### Worked example: the band gaps of crystals that contain scandium

The following table gives calculated values for the band gaps of 11 crystals that contain scandium. The calculations were carried out in CP2K 2026.2 with PBE. Only the mean atomic mass is not a calculated quantity here, as it follows from the formula.

| crystal | mean atomic mass (u) | band gap (eV) |
|---|---|---|
| Sc2ZnPt (Heusler) | 87.6 | 0.00 |
| ScCu2 (I4/mmm) | 57.3 | 0.00 |
| MgSc (R-3m) | 34.6 | 0.00 |
| YSc4N5 (Immm) | 33.9 | 0.00 |
| Sc7GaN8 (P2/m) | 31.0 | 0.25 |
| ScN (P6_3/mmc) | 29.5 | 0.45 |
| YScAlN3 (Imm2) | 33.8 | 0.57 |
| ScAuSeS (R3m) | 88.2 | 0.77 |
| Sc3AlGa4S12 (R3) | 41.3 | 1.26 |
| KScHf2O6 (Pmm2) | 53.7 | 2.88 |
| YScO3 (R3c) | 36.4 | 4.52 |

For the crystals listed, mean atomic mass and band gap appear to be unrelated. It is worth knowing that PBE usually gives band gaps smaller than those found in measurements.